## Calculated minimum direct gaps for crystals of space group I4/mmm

For 12 crystals of space group I4/mmm, the table gives the minimum direct gaps calculated with HSE06@PBE in GPAW 26.7.0. The crystal structures had been relaxed with PBE before these calculations. Mean atomic masses in the table follow from the formulas and are not results of the calculations.

| crystal | mean atomic mass (u) | minimum direct gap (eV) |
|---|---|---|
| Ca4TaNbAl2O12 | 34.0 | 3.31 |
| Ba4TaNbAl2O12 | 53.5 | 2.60 |
| CsAuBr3 | 113.9 | 1.34 |
| Cd2SiO4 | 45.3 | 3.24 |
| CsRb3I2Br2 | 100.4 | 4.75 |
| Sr4P2O | 61.2 | 2.12 |
| ZnPb2Cl6 | 76.9 | 4.01 |
| Cs2RbF3 | 68.0 | 7.39 |
| TaNbAl2Pb4O12 | 67.4 | 2.74 |
| KAgO | 54.3 | 2.91 |
| Ca2SiO4 | 24.6 | 7.12 |
| CsRb3Br2F2 | 73.4 | 5.80 |

- Across the table, knowing the mean atomic mass of a crystal says little about its minimum direct gap.
- A similar mean atomic mass does not imply a similar minimum direct gap: Cs2RbF3 and TaNbAl2Pb4O12 have 68.0 u and 67.4 u, but 7.39 eV and 2.74 eV.
- Minimum direct gap ranges from 1.34 eV for CsAuBr3 to 7.39 eV for Cs2RbF3.